For 10 crystals of two elements, the density of states near the Fermi level, degree of spin polarisation near the Fermi level and net spin moment per atom were computed at the PBE level with VASP. The values are given in the table. The geometries were taken from an earlier relaxation with PBEsol.

```
crystal  structure  DOS within 0.2 eV of the Fermi level (states/eV per atom)  degree of spin polarisation (%)  net moment per atom (μB)
Co3Ru4        R-3m                                                      1.391                             4.53                      0.38
CuRh2       I4/mcm                                                      1.391                             5.55                      0.55
Mn2Sb       P4/nmm                                                      0.905                             7.90                      1.63
Fe3Se4        C2/m                                                      0.833                            24.30                      0.48
Fe7Co         Cmmm                                                      0.861                            30.55                      2.23
VGa3         Pm-3n                                                      1.268                            34.08                      0.34
Fe2N3        P-3m1                                                      0.406                            37.95                      0.86
FeCo2       I4/mmm                                                      0.792                            47.51                      1.88
CoCu4         C2/m                                                      0.712                            52.50                      0.27
VSi3         Pm-3n                                                      0.562                            59.52                      0.32
```

A mean density of states near the Fermi level of 0.723 states/eV per atom was found for the 4 crystals that contain iron, and one of 1.038 states/eV per atom for the rest. In general, a higher degree of spin polarisation near the Fermi level went together with a lower density of states near the Fermi level, although not in every case. The tendency did not hold for VGa3 compared with Fe3Se4: with a higher degree of spin polarisation near the Fermi level (34.08 % against 24.30 %), VGa3 had a higher density of states near the Fermi level, 1.268 states/eV per atom against 0.833 states/eV per atom.